**Computed band gaps of selected crystals of space group Amm2 that contain oxygen**

For 11 crystals of space group Amm2 that contain oxygen, the band gaps given here were calculated with r2SCAN, using VASP. The calculations start from structures that had already been relaxed at the PBEsol level. The mean atomic mass is included for reference. It is derived from the composition, not calculated.

```
crystal      mean atomic mass (u)  band gap (eV)
VWO5                           45          0.000
NaLaPb2O6                      67          0.000
NbAlPb2O6                      63          1.624
NbInPb2O6                      72          3.366
NbTlPb2O6                      81          1.630
ZrHf6TiO16                     61          3.784
ZrHf2TiO8                      52          3.165
NbGaPb2O6                      67          2.386
ZrHfTi2O8                      41          2.783
BaSrTa2O6                      68          0.000
Sr5CaGeSnO2                    70          0.000
```

Within this table, the mean atomic mass and the band gap show no clear relation to each other. Going down the group in the series NbAlPb2O6 1.624 eV, NbGaPb2O6 2.386 eV, NbInPb2O6 3.366 eV, NbTlPb2O6 1.630 eV, the band gap neither rises nor falls consistently. A similar mean atomic mass does not imply a similar band gap: NbGaPb2O6 and BaSrTa2O6, at 67 u and 68 u, have band gap values of 2.386 eV and 0.000 eV.